## Table: density and mean nearest-neighbour distance for crystals of space group P3m1

For 14 crystals of space group P3m1 we calculated the density and mean nearest-neighbour distance with PET-OMat-S in UPET, and the results are in the table below. Unlike the other columns, the mean atomic mass needs no calculation beyond the formula.

<table>
<tr><th>crystal</th><th>density (g/cm³)</th><th>mean atomic mass (u)</th><th>mean nearest-neighbour distance (Å)</th></tr>
<tr><td>AgAu</td><td>14.17</td><td>152.42</td><td>2.9210</td></tr>
<tr><td>Hg3TeSeS</td><td>7.38</td><td>140.07</td><td>2.6831</td></tr>
<tr><td>SiGeSn2Pb2</td><td>6.18</td><td>125.42</td><td>2.7406</td></tr>
<tr><td>SrMg2BiSb</td><td>4.88</td><td>93.39</td><td>3.0254</td></tr>
<tr><td>Ti2Ta3Nb3C4</td><td>9.62</td><td>80.45</td><td>2.1791</td></tr>
<tr><td>Al2Ga2Sb3P</td><td>4.43</td><td>73.71</td><td>2.5723</td></tr>
<tr><td>Fe3Co10Pt</td><td>9.85</td><td>68.00</td><td>2.4721</td></tr>
<tr><td>Ge5C</td><td>5.22</td><td>62.53</td><td>2.2477</td></tr>
<tr><td>Zn4SeS3</td><td>4.31</td><td>54.58</td><td>2.3722</td></tr>
<tr><td>Si2Ge5C</td><td>4.50</td><td>53.92</td><td>2.2502</td></tr>
<tr><td>Zn6SeS5</td><td>4.21</td><td>52.63</td><td>2.3654</td></tr>
<tr><td>GeSn2C5</td><td>5.93</td><td>46.26</td><td>1.8425</td></tr>
<tr><td>Al3CoNi</td><td>4.81</td><td>39.71</td><td>2.4330</td></tr>
<tr><td>Si5GeSnC5</td><td>4.23</td><td>32.65</td><td>1.9545</td></tr>
</table>

SrMg2BiSb comes out with the largest mean nearest-neighbour distance, at 3.0254 Å, while GeSn2C5 has the smallest mean nearest-neighbour distance, at 1.8425 Å. On the whole, the mean nearest-neighbour distance and the mean atomic mass go up together: a larger mean nearest-neighbour distance tends to come with a higher mean atomic mass. Al3CoNi and Ti2Ta3Nb3C4 do not follow this. The mean nearest-neighbour distance of Al3CoNi is larger (2.4330 Å versus 2.1791 Å), but its mean atomic mass of 39.71 u is lower than the 80.45 u of Ti2Ta3Nb3C4. Keep in mind that these calculations say nothing about whether every crystal here can be made. Some are known only on paper.